**Volume per atom, formation energy and density of crystals of space group I4/mmm**

Calculations with optB86b-vdW, run in VASP 6.6.1, supplied the volume per atom, formation energy and density of the 10 crystals of space group I4/mmm collected in the table below. One column stands apart: the mean atomic mass is read off the formula, not obtained from the calculations.

```
crystal   volume per atom (Å³)  formation energy (eV/atom)  mean atomic mass (u)  density (g/cm³)
Y2Sc3N5                 12.708                      -2.027                  38.3             5.00
Zr2HfN3                 11.841                      -1.991                  67.2             9.42
Ti2NbCN2                10.102                      -1.492                  38.1             6.26
Ti2VCN2                  9.308                      -1.484                  31.1             5.55
Hf3C2N                  12.123                      -1.431                  95.6            13.09
Li2CN2                  11.706                      -0.775                  10.8             1.53
Pt2Si                   15.628                      -0.668                 139.4            14.81
Li2GeN2                 14.542                      -0.229                  22.9             2.62
Pt2W                    15.587                      -0.214                 191.3            20.38
Hf2Cu                   18.351                      -0.167                 140.2            12.68
```

The largest volume per atom in the table belongs to Hf2Cu, at 18.351 Å³, while Ti2VCN2 sits at the other end with 9.308 Å³. In most cases, the crystals with the larger volume per atom are also the ones with the higher mean atomic mass. Not every crystal follows suit. Although Li2GeN2 exceeds Zr2HfN3 in volume per atom, with 14.542 Å³ against 11.841 Å³, its mean atomic mass of 22.9 u is lower than that of Zr2HfN3, which is 67.2 u.